We calculated the formation energy, minimum direct gap and volume per atom of 14 crystals of space group R-3m that contain sulfur with PBE, running VASP, and the values are set out in the table below. No calculation was needed for the mean atomic mass, which was obtained from the formula of each crystal.

| crystal | formation energy (eV/atom) | minimum direct gap (eV) | mean atomic mass (u) | volume per atom (Å³) |
|---|---|---|---|---|
| ZrSn3S8 | -0.606 | 0.74 | 58.7 | 24.445 |
| Pb5SeS4 | -0.548 | 0.47 | 124.3 | 27.664 |
| Mg6CdS7 | -1.292 | 2.38 | 34.5 | 18.264 |
| Pb8TeSeS6 | -0.521 | 0.52 | 128.5 | 28.398 |
| SnPb4S5 | -0.514 | 0.27 | 110.8 | 26.684 |
| NaBiS2 | -0.749 | 1.62 | 74.0 | 24.432 |
| CaSnS2 | -1.250 | 1.27 | 55.7 | 24.493 |
| BaCaS2 | -2.069 | 2.52 | 60.4 | 28.195 |
| AgAsS2 | -0.033 | 1.08 | 61.7 | 19.222 |
| ZnPbS2 | -0.460 | 0.90 | 84.2 | 21.437 |
| CaMgS2 | -1.766 | 3.52 | 32.1 | 20.475 |
| ZnBeS2 | -0.463 | 0.54 | 34.6 | 14.457 |
| ZnPb3S4 | -0.477 | 0.51 | 101.9 | 24.226 |
| HgPb3S4 | -0.384 | 0.67 | 118.8 | 25.625 |

The minimum direct gap ranged from 0.27 eV for SnPb4S5 to 3.52 eV for CaMgS2. Where the minimum direct gap was larger, the mean atomic mass was mostly lower. This did not hold for NaBiS2 and ZnBeS2. The minimum direct gap of NaBiS2 was larger (1.62 eV against 0.54 eV), while its mean atomic mass was higher (74.0 u against 34.6 u). A further exception was Pb8TeSeS6. Its minimum direct gap (0.52 eV) was larger than that of SnPb4S5 (0.27 eV), yet its mean atomic mass (128.5 u) was higher than the 110.8 u found for SnPb4S5.